Calculated minimum direct gap, surface energy and electron affinity of films that contain mercury

The table below lists the minimum direct gap, surface energy and electron affinity of 7 films that contain mercury. All values were calculated with LDA in SIESTA.

| crystal | crystal structure | film | minimum direct gap (eV) | surface energy (J/m²) | electron affinity (eV) |
|---|---|---|---|---|---|
| ZnHgTeSe(11-20) | P3m1 | 8.5 Å | 1.474 | 0.2 | 3.950 |
| Hg2AsI(11-20) | R3m | 6.7 Å | 1.512 | 0.3 | 4.082 |
| ZnHg2Te2Se(100) | Imm2 | 8.8 Å | 0.911 | 0.3 | 4.417 |
| HgSe(110) | zinc blende | 13.0 Å | 0.436 | 0.4 | 4.973 |
| Zn2CdHg3Te6(010) | Cm | 6.7 Å | 1.937 | 0.4 | 3.521 |
| CdHgSeS(11-20) | P3m1 | 6.4 Å | 1.682 | 0.4 | 4.118 |
| CdHgS2(11-20) | R3m | 6.2 Å | 1.478 | 0.6 | 4.188 |

Among these crystals, the minimum direct gap is largest for Zn2CdHg3Te6(010) and smallest for HgSe(110), with values of 1.937 eV and 0.436 eV respectively. Broadly speaking, the electron affinity decreases as the minimum direct gap increases in this set, so that a larger minimum direct gap generally means a smaller electron affinity. The trend does not hold for CdHgSeS(11-20) and ZnHgTeSe(11-20). Although the minimum direct gap of CdHgSeS(11-20) is larger (1.682 eV compared with 1.474 eV), its electron affinity of 4.118 eV is larger than the 3.950 eV of ZnHgTeSe(11-20). It is useful to divide the table into two groups. For the 3 crystals that contain cadmium, the mean minimum direct gap is 1.699 eV. For the other crystals it is 1.083 eV.